Minimum direct gap and electron affinity for films that contain selenium

This page collects calculated minimum direct gap and electron affinity for 9 films that contain selenium. The calculations used HSE06 as implemented in the unnamed code. Structure relaxation was done earlier, with PBE.

<table>
<tr><th>crystal</th><th>crystal structure</th><th>film</th><th>minimum direct gap (eV)</th><th>electron affinity (eV)</th></tr>
<tr><td>Cd2Hg2SeS3(11-20)</td><td>P3m1</td><td>10.7 Å</td><td>2.076</td><td>4.10</td></tr>
<tr><td>CoAuSe2C2(010)</td><td>Pc</td><td>5.6 Å</td><td>0.999</td><td>4.06</td></tr>
<tr><td>Cd5Te4Se(11-20)</td><td>R3m</td><td>9.2 Å</td><td>2.092</td><td>3.81</td></tr>
<tr><td>Pb6Te2SeS3(100)</td><td>C2/m</td><td>13.2 Å</td><td>1.457</td><td>3.55</td></tr>
<tr><td>MgSe(110)</td><td>rock salt</td><td>7.8 Å</td><td>2.163</td><td>3.54</td></tr>
<tr><td>Zn2SeS(11-20)</td><td>–</td><td>8 Å, S at the surface</td><td>3.222</td><td>3.46</td></tr>
<tr><td>ZnSe(11-20)</td><td>–</td><td>8 Å, Se at the surface</td><td>3.099</td><td>3.42</td></tr>
<tr><td>MgZn3Se2S2(11-20)</td><td>P3m1</td><td>10.0 Å</td><td>3.206</td><td>3.30</td></tr>
<tr><td>Zn2TeSe(11-20)</td><td>–</td><td>8 Å, Te at the surface</td><td>3.103</td><td>3.07</td></tr>
</table>

At the two ends of the electron affinity range are Cd2Hg2SeS3(11-20), with 4.10 eV, and Zn2TeSe(11-20), with 3.07 eV. The minimum direct gap mostly runs against the electron affinity. A crystal whose electron affinity is larger usually has a smaller minimum direct gap. Zn2SeS(11-20) and Zn2TeSe(11-20) break the pattern. Zn2SeS(11-20) has the larger electron affinity, 3.46 eV to 3.07 eV, but its minimum direct gap is larger, 3.222 eV to 3.103 eV.